We used Quantum ESPRESSO 7.5 with LDA to calculate the minimum direct gaps of 16 crystals of three elements, and the table summarizes what came out. The geometries used here come from earlier relaxations with PBEsol. Unlike the other columns, the mean atomic mass comes straight from the chemical formula and was not calculated.

| crystal | minimum direct gap (eV) | mean atomic mass (u) |
|---|---|---|
| NbCoPb (half-Heusler) | 1.3 | 120 |
| Zn4Te3S (Cm) | 0.5 | 85 |
| CuAgBr2 (R3m) | 0.2 | 83 |
| TaBiO4 (Cmmm) | 1.7 | 76 |
| SrCd2P2 (P-3m1) | 0.7 | 75 |
| SiSn6O8 (P6_3mc) | 1.7 | 58 |
| Hf2TiO6 (P-3m1) | 1.9 | 56 |
| NaSrP (P-62m) | 1.2 | 47 |
| GaInO3 (Cm) | 1.5 | 47 |
| TaAlO4 (C2/m) | 4.4 | 45 |
| Al8As5P3 (R3m) | 1.9 | 43 |
| HfTi3O8 (P2/m) | 2.0 | 38 |
| Al2InN3 (Cc) | 2.1 | 35 |
| SnCO4 (C2) | 1.9 | 32 |
| Al2GaN3 (P-3m1) | 3.9 | 28 |
| Al3GaO6 (R3) | 4.9 | 25 |

The mean atomic mass and the minimum direct gap broadly move in opposite directions: a higher mean atomic mass usually comes with a smaller minimum direct gap. TaAlO4 and SnCO4 run against this tendency. Although the mean atomic mass of TaAlO4 is higher, 45 u as against 32 u, its minimum direct gap (4.4 eV) is larger than that of SnCO4 (1.9 eV).

Of all the crystals listed, Al3GaO6 has the largest minimum direct gap (4.9 eV) and CuAgBr2 the smallest (0.2 eV). The mean minimum direct gap is 3.4 eV among the 5 crystals that contain aluminium and 1.3 eV among those that do not.